In the table below, 12 crystals that contain fluorine are listed together with their refractive index and mean nearest-neighbour distance, which were calculated with r2SCAN using the unnamed plane-wave code.

| crystal | long-wavelength refractive index | mean nearest-neighbour distance (Å) |
|---|---|---|
| SrF2 (P-62m) | 1.52 | 2.493 |
| Cd2HF3 (Pn-3m) | 1.82 | 2.318 |
| Cs2LiGaH4F2 (C2/m) | 1.70 | 2.051 |
| RbPF6 (R-3) | 1.37 | 1.786 |
| TiZnF6 (R-3) | 1.59 | 1.890 |
| CsCaF3 (cubic perovskite) | 1.51 | 2.446 |
| Li2ClF (P4/mmm) | 1.56 | 2.300 |
| PbF2 (Pnma) | 1.85 | 2.424 |
| LuScF6 (P2/m) | 1.58 | 2.138 |
| Ba2CuO2F (R-3m) | 1.87 | 2.235 |
| Cd2H3F (Pn-3m) | 2.50 | 2.249 |
| CaF2 (P-62m) | 1.53 | 2.339 |

No clear relation between the refractive index and the mean nearest-neighbour distance is seen in this table. SrF2 is found to have the largest mean nearest-neighbour distance in the table (2.493 Å), while RbPF6 has the smallest (1.786 Å). Although the refractive index of TiZnF6 (1.59) is close to that of Li2ClF (1.56), their mean nearest-neighbour distance differs clearly: 1.890 Å against 2.300 Å.